For each of 11 crystals that contain zirconium, minimum direct gap and effective electron mass are given. These were obtained with mBJ, run in VASP. Prior to these calculations, all structures had been relaxed with r2SCAN.

```
crystal,minimum direct gap (eV),electron mass (mₑ)
ZrHf2GeO8 (Cm),5.19,1.270
BaMgZrHfO6 (I-4),5.06,1.290
ZrHf3O8 (P2/m),4.90,1.314
SrZr2PbO6 (Amm2),4.81,0.819
BaCaZr2O6 (P4/mmm),4.59,0.608
Ba4Zr5PbO15 (P4/mmm),4.42,0.652
BaZrO3 (cubic perovskite),4.42,0.599
BaSrZr2O6 (Cmcm),4.38,0.692
Ba2ZrTiO6 (Fm-3m),3.26,0.809
ZrPtGe (half-Heusler),1.97,1.200
ZrCoBi (half-Heusler),1.74,1.587
```

Knowing the effective electron mass of a crystal here says little about its minimum direct gap. The effective electron mass ranges from 0.599 mₑ for BaZrO3 to 1.587 mₑ for ZrCoBi. For SrZr2PbO6 and Ba2ZrTiO6, the effective electron mass is nearly identical (0.819 mₑ, 0.809 mₑ), while the minimum direct gap is clearly different (4.81 eV, 3.26 eV).

It is not shown by calculations of this kind that all these crystals can be made. Some have only been described on paper.